Here are 12 crystals of space group R3m with their effective hole mass and effective electron mass. The values come from vdW-DF-cx calculations run in SIESTA.

```
crystal     hole mass (mₑ)  electron mass (mₑ)
BaTiO3               1.155               0.901
LaSbO3               1.208               0.877
YScIn2N4             0.423               0.355
Al2AsP               0.306               0.324
Al5As4P              0.262               0.321
Ca2Zn5O7             0.957               0.234
Be3HgTe2S2           0.327               0.209
Mg2Zn5O7             0.806               0.205
ScInN2               0.903               0.199
ZnCdSeS              0.261               0.110
GaInSe2              0.111               0.068
ZnHgSeS              0.104               0.039
```

Crystals with a larger effective hole mass mostly have a larger effective electron mass as well, though not in every case. ScInN2 and Al2AsP go against it. The effective hole mass of ScInN2 is larger than that of Al2AsP (0.903 mₑ and 0.306 mₑ), but the effective electron mass of ScInN2 is smaller: 0.199 mₑ compared with 0.324 mₑ. At the top end for effective hole mass is LaSbO3 with 1.208 mₑ. At the bottom is ZnHgSeS with 0.104 mₑ.